Films that contain arsenic: calculated band gap, electron affinity and ionisation energy

In the table, calculated values of the band gap, electron affinity and ionisation energy are given for 9 films that contain arsenic. The calculations were performed with VASP at the TPSS level. All structures had been relaxed previously, using PBEsol.

| crystal | crystal structure | film | band gap (eV) | electron affinity (eV) | ionisation energy (eV) |
|---|---|---|---|---|---|
| In3As2P(010) | Imm2 | 19.2 Å | 0.681 | 4.22 | 4.90 |
| Al4Sb3As(010) | Cm | 8.6 Å | 0.823 | 4.20 | 5.02 |
| AlGaIn3As5(11-20) | R3m | 8.4 Å | 1.157 | 3.87 | 5.03 |
| Ga3In2As4P(100) | I-4m2 | 4.1 Å | 1.322 | 3.74 | 5.06 |
| Al3SbAs2(100) | Imm2 | 10.3 Å | 0.706 | 4.51 | 5.21 |
| Al2GaAs3(100) | I-4m2 | 10.0 Å | 0.784 | 4.45 | 5.24 |
| Al2BSbAs2(100) | Imm2 | 7.8 Å | 0.770 | 4.50 | 5.27 |
| Al3AsP2(010) | Imm2 | 5.9 Å | 0.236 | 5.15 | 5.39 |
| Al3Ga2As3P2(100) | Imm2 | 4.0 Å | 1.891 | 3.56 | 5.45 |

The extremes of the ionisation energy are given by Al3Ga2As3P2(100) with 5.45 eV at the upper end and by In3As2P(010) with 4.90 eV at the lower end. The electron affinity and the ionisation energy appear to be unrelated within this set. For the 3 entries that contain indium, the ionisation energy averages 5.00 eV. The remaining entries average 5.26 eV.